Below you'll find formation energy, shear modulus and bulk modulus of 12 crystals of two elements, as calculated with PBE in VASP.

| crystal | structure | formation energy (eV/atom) | shear modulus (GPa) | bulk modulus (GPa) |
|---|---|---|---|---|
| GeAs3 | Im-3m | 0.1076 | 52 | 74.4 |
| NiPd | P-3m1 | 0.0805 | 50 | 173.6 |
| Si9Sn | R3m | 0.0730 | 50 | 79.2 |
| BiSb | rock salt | 0.0383 | 27 | 51.4 |
| Fe5Ni | Cmmm | 0.0120 | 73 | 178.3 |
| HfCu | CsCl type | −0.0902 | 25 | 129.2 |
| TiC | zinc blende | −0.2155 | 39 | 163.6 |
| SiC | zinc blende | −0.2716 | 187 | 212.4 |
| TiSi | rock salt | −0.4399 | 22 | 115.0 |
| V3S2 | R32 | −0.4823 | 38 | 149.1 |
| OsP2 | Pnnm | −0.5382 | 157 | 212.1 |
| Si3N4 | I-43d | −0.9997 | 149 | 252.0 |

By and large, the bulk modulus is higher for crystals whose shear modulus is higher. Against the tendency, GeAs3 and V3S2 stand the other way round in bulk modulus: GeAs3 has the higher shear modulus (52 GPa vs. 38 GPa), but a bulk modulus of 74.4 GPa, which is lower than 149.1 GPa. Si9Sn and HfCu break the pattern as well. The shear modulus of Si9Sn is higher, at 50 GPa compared with 25 GPa, but its bulk modulus (79.2 GPa) is lower than that of HfCu (129.2 GPa). Si3N4 has the highest bulk modulus here (252.0 GPa), and BiSb the lowest (51.4 GPa).